# Density, formation energy and volume per atom for a set of crystals of three elements

The table below lists the density, formation energy and volume per atom of 9 crystals of three elements, all calculated with SCAN in VASP.

| crystal | structure | density (g/cm³) | formation energy (eV/atom) | volume per atom (Å³) |
|---|---|---|---|---|
| ScIn3O6 | Pc | 6.669 | -2.33 | 12.1 |
| ZrTiO4 | I-4m2 | 4.369 | -3.57 | 12.9 |
| BaMoO3 | cubic perovskite | 7.068 | -2.63 | 13.2 |
| Si3Ge2C3 | Cmm2 | 4.130 | 0.36 | 13.3 |
| PtRhSi | half-Heusler | 12.515 | -0.99 | 14.4 |
| MgCo2S4 | spinel | 3.882 | -0.86 | 16.5 |
| SrPb3O4 | Pm-3m | 9.168 | -1.53 | 17.5 |
| Mg6SbAs3 | R-3m | 3.345 | -0.50 | 24.4 |
| Si3GeSn2 | Imm2 | 4.391 | 0.14 | 24.8 |

Crystals with a larger volume per atom tend to have a higher formation energy as well, though the trend is not strict. One pair that goes against the trend is SrPb3O4 and Si3Ge2C3. The volume per atom is 17.5 Å³ for SrPb3O4 and 13.3 Å³ for Si3Ge2C3, while the formation energy is -1.53 eV/atom and 0.36 eV/atom, so the formation energy of SrPb3O4 is lower despite its larger volume per atom. Despite a very similar volume per atom, 13.2 Å³ and 13.3 Å³, the formation energy of BaMoO3 (-2.63 eV/atom) is clearly different from that of Si3Ge2C3 (0.36 eV/atom).